Here we look at 11 crystals of space group P-6m2. For each one the table gives net spin moment per atom and density of states near the Fermi level, calculated with LDA using GPAW. These results rest on structures relaxed with PBEsol, which is another method than the one used here.

```
crystal  net moment per atom (μB)  DOS within 0.2 eV of the Fermi level (states/eV per atom)
Co6NiPt                      1.34                                                      0.733
CoNiPd2                      0.80                                                      1.331
Co3Pd                        1.30                                                      1.002
Fe2CoPt                      1.75                                                      1.203
NiAgIr6                      0.14                                                      1.900
HfTiN2                       0.00                                                      0.848
Co6NiAg                      1.33                                                      0.877
Mn4HgPb                      0.06                                                      1.020
VPd4Ge                       0.25                                                      0.995
Co4GeSn                      0.11                                                      1.356
Co3Ir                        1.13                                                      1.344
```

The density of states near the Fermi level is highest for NiAgIr6 (1.900 states/eV per atom) and lowest for Co6NiPt (0.733 states/eV per atom). Knowing the net spin moment per atom of a crystal here tells us little about its density of states near the Fermi level. The two are not clearly related.